**Progress table: bulk modulus, phonon-limited resistivity at 300 K and Debye temperature of crystals of space group Pmmm**

So far I have finished 9 crystals of space group Pmmm. The table shows their bulk modulus, phonon-limited resistivity at 300 K and Debye temperature, all calculated with PBEsol in the unnamed plane-wave code.

```json
[
  {"crystal": "PtIrWMo", "bulk modulus (GPa)": 335.54, "resistivity from phonons at 300 K (μΩ cm)": 12.77, "elastic Debye temperature (K)": 433.5},
  {"crystal": "IrRuWMo", "bulk modulus (GPa)": 334.84, "resistivity from phonons at 300 K (μΩ cm)": 9.90, "elastic Debye temperature (K)": 435.7},
  {"crystal": "RhIrWMo", "bulk modulus (GPa)": 331.63, "resistivity from phonons at 300 K (μΩ cm)": 6.97, "elastic Debye temperature (K)": 456.1},
  {"crystal": "ZrHf3N4", "bulk modulus (GPa)": 280.32, "resistivity from phonons at 300 K (μΩ cm)": 12.17, "elastic Debye temperature (K)": 541.1},
  {"crystal": "CoNiMo2", "bulk modulus (GPa)": 273.10, "resistivity from phonons at 300 K (μΩ cm)": 11.66, "elastic Debye temperature (K)": 500.6},
  {"crystal": "Ta2CoNi", "bulk modulus (GPa)": 234.57, "resistivity from phonons at 300 K (μΩ cm)": 20.44, "elastic Debye temperature (K)": 282.9},
  {"crystal": "Al4CoNi2Rh", "bulk modulus (GPa)": 186.60, "resistivity from phonons at 300 K (μΩ cm)": 10.57, "elastic Debye temperature (K)": 513.7},
  {"crystal": "TiCu2Mo", "bulk modulus (GPa)": 181.23, "resistivity from phonons at 300 K (μΩ cm)": 23.41, "elastic Debye temperature (K)": 379.3},
  {"crystal": "TiTaAl2", "bulk modulus (GPa)": 143.06, "resistivity from phonons at 300 K (μΩ cm)": 18.14, "elastic Debye temperature (K)": 410.8}
]
```

Among these results, RhIrWMo has the lowest phonon-limited resistivity at 300 K (6.97 μΩ cm) and TiCu2Mo the highest phonon-limited resistivity at 300 K (23.41 μΩ cm). Broadly, a crystal with a higher phonon-limited resistivity at 300 K has a lower Debye temperature in these results. I note an exception in ZrHf3N4 compared with IrRuWMo: its phonon-limited resistivity at 300 K is higher (12.17 μΩ cm versus 9.90 μΩ cm), while its Debye temperature is higher (541.1 K versus 435.7 K). Averaged over the 3 crystals that contain tungsten, the phonon-limited resistivity at 300 K is 9.88 μΩ cm. For the rest it is 16.07 μΩ cm.